Calculated minimum direct gap and effective electron mass of crystals that contain oxygen

For 15 crystals that contain oxygen, the table gives minimum direct gap and effective electron mass. The values come from TASK calculations that I run in GPAW. I relaxed the crystal structures beforehand with HSE06, a different method from the one behind these values. The mean atomic mass is not a calculated result. It follows from the formula alone.

<table>
<tr><th>crystal</th><th>minimum direct gap (eV)</th><th>mean atomic mass (u)</th><th>electron mass (mₑ)</th></tr>
<tr><td>CaSiO3 (cubic perovskite)</td><td>7.44</td><td>23</td><td>0.412</td></tr>
<tr><td>SrSiO3 (cubic perovskite)</td><td>5.96</td><td>33</td><td>0.360</td></tr>
<tr><td>LuScAs2O8 (I-4m2)</td><td>5.68</td><td>41</td><td>0.781</td></tr>
<tr><td>ZrO2 (P4_2/nmc)</td><td>5.35</td><td>41</td><td>0.859</td></tr>
<tr><td>SrCaO2 (R-3m)</td><td>5.25</td><td>40</td><td>0.564</td></tr>
<tr><td>SrO (CsCl type)</td><td>4.36</td><td>52</td><td>0.536</td></tr>
<tr><td>BaO (NiAs type)</td><td>3.91</td><td>77</td><td>0.527</td></tr>
<tr><td>BaO2 (I4/mmm)</td><td>3.75</td><td>56</td><td>0.549</td></tr>
<tr><td>NbTlO4 (P2/c)</td><td>3.24</td><td>60</td><td>0.853</td></tr>
<tr><td>CuScO2 (R-3m)</td><td>2.95</td><td>35</td><td>0.729</td></tr>
<tr><td>NbBiO4 (P2/c)</td><td>2.94</td><td>61</td><td>1.343</td></tr>
<tr><td>Ba2TaAsO6 (Fm-3m)</td><td>2.94</td><td>63</td><td>0.753</td></tr>
<tr><td>SnO2 (rutile)</td><td>2.80</td><td>50</td><td>0.254</td></tr>
<tr><td>Sr3PbO4 (Pm-3m)</td><td>2.47</td><td>67</td><td>0.368</td></tr>
<tr><td>ZnO (wurtzite)</td><td>2.04</td><td>41</td><td>0.249</td></tr>
</table>

The effective electron mass tells you little about the minimum direct gap here. The two show no clear link in this table. NbBiO4 has the largest effective electron mass in the table, 1.343 mₑ, and ZnO the smallest, 0.249 mₑ.